## Calculated mean nearest-neighbour distance, band gap, electron affinity and ionisation energy for films that contain strontium

This page collects the calculated mean nearest-neighbour distance, band gap, electron affinity and ionisation energy of 9 films that contain strontium, obtained with r2SCAN in the unnamed plane-wave code.

\begin{tabular}{lrrrrrr}
\hline
crystal & crystal structure & film & mean nearest-neighbour distance (Å) & band gap (eV) & electron affinity (eV) & ionisation energy (eV) \\
\hline
Ba6Sr5Ca4S15(100) & – & 11 Å, Ca at the surface & 2.92 & 1.997 & 2.5 & 4.475 \\
SrCl2(100) & Pnnm & 13.2 Å & 2.86 & 5.712 & 2.1 & 7.792 \\
Sr2NF(001) & – & 13 Å, F at the surface & 2.56 & 1.174 & 1.3 & 2.495 \\
SrCuAs(11-20) & P6\_3/mmc & 4.2 Å & 2.53 & 1.084 & 2.5 & 3.541 \\
SrAlGaSe4(100) & P4/nbm & 3.8 Å & 2.52 & 2.890 & 3.1 & 6.002 \\
SrBiClO2(100) & Cmcm & 5.7 Å & 2.37 & 2.859 & 3.5 & 6.372 \\
Sr2ZrSnO6(100) & P4/mbm & 8.7 Å & 2.11 & 2.915 & 3.3 & 6.211 \\
Sr2HfSnO6(100) & I4/m & 5.8 Å & 2.08 & 3.554 & 2.1 & 5.610 \\
Sr3Al2O6(101) & I4/mmm & 3.7 Å & 1.99 & 3.206 & 1.8 & 5.043 \\
\hline
\end{tabular}

A higher ionisation energy tends to go with a larger band gap. One exception is SrBiClO2(100) compared with Sr2HfSnO6(100): a higher ionisation energy (6.372 eV against 5.610 eV), but a smaller band gap (2.859 eV against 3.554 eV). Likewise, SrAlGaSe4(100) has a higher ionisation energy than Sr3Al2O6(101) (6.002 eV against 5.043 eV), yet its band gap is smaller, at 2.890 eV against 3.206 eV. SrCl2(100) tops the table in ionisation energy with 7.792 eV, while Sr2NF(001) is at the bottom with 2.495 eV.